**Films with (010) faces and their density of states near the Fermi level, surface energy and mean nearest-neighbour distance**

The table lists density of states near the Fermi level, surface energy and mean nearest-neighbour distance for 19 films with (010) faces. All values were calculated with r2SCAN in the unnamed code.

| crystal | crystal structure | film | DOS within 0.2 eV of the Fermi level (states/eV per atom) | surface energy (J/m²) | mean nearest-neighbour distance (Å) |
|---|---|---|---|---|---|
| ZrTa3C4(010) | P2_1/m | 8.0 Å | 0.35 | 3.48 | 2.145 |
| Lu2AlGaB8(010) | Amm2 | 4.6 Å | 0.37 | 2.72 | 1.951 |
| NiPdSiGe(010) | Pmn2_1 | 17.2 Å | 0.39 | 1.45 | 2.362 |
| Nb2AsP(010) | Imm2 | 11.9 Å | 0.48 | 2.64 | 2.530 |
| WP2(010) | C2/m | 7.9 Å | 0.47 | 1.90 | 2.384 |
| Hf2TiCN2(010) | Imm2 | 11.3 Å | 0.35 | 1.69 | 2.170 |
| TiSi(010) | Pnma | 7.3 Å | 0.60 | 2.01 | 2.445 |
| TiNb2N3(010) | Cmcm | 15.3 Å | 0.40 | 2.22 | 2.150 |
| InSn(010) | C2/m | 10.1 Å | 0.49 | 0.36 | 3.162 |
| Sc2Nb2AgAu(010) | Cm | 9.1 Å | 0.80 | 1.66 | 2.748 |
| TaNb2CN2(010) | Imm2 | 6.6 Å | 0.49 | 1.71 | 2.134 |
| CoNiSi2(010) | Pmc2_1 | 23.0 Å | 0.34 | 3.26 | 2.246 |
| TiAl5Ru6(010) | Cmmm | 12.7 Å | 0.82 | 2.42 | 2.569 |
| CaSb2(010) | P2_1/m | 10.7 Å | 0.67 | 0.65 | 2.987 |
| NiPtSi2(010) | Pmc2_1 | 11.7 Å | 0.47 | 2.20 | 2.313 |
| NiCu2(010) | Immm | 14.1 Å | 0.69 | 2.10 | 2.468 |
| Ni3Ag2Sn2(010) | Cm | 4.0 Å | 0.86 | 1.11 | 2.451 |
| PdSi(010) | Pnma | 13.8 Å | 0.33 | 1.47 | 2.407 |
| TiRuO4(010) | Cmmm | 9.9 Å | 0.29 | 0.75 | 1.910 |

On the whole, mean nearest-neighbour distance follows density of states near the Fermi level: where the density of states near the Fermi level is higher, the mean nearest-neighbour distance tends to be larger. TaNb2CN2(010) and PdSi(010) go against this: TaNb2CN2(010) has the higher density of states near the Fermi level of the two (0.49 states/eV per atom against 0.33 states/eV per atom), yet its mean nearest-neighbour distance is smaller, 2.134 Å against 2.407 Å.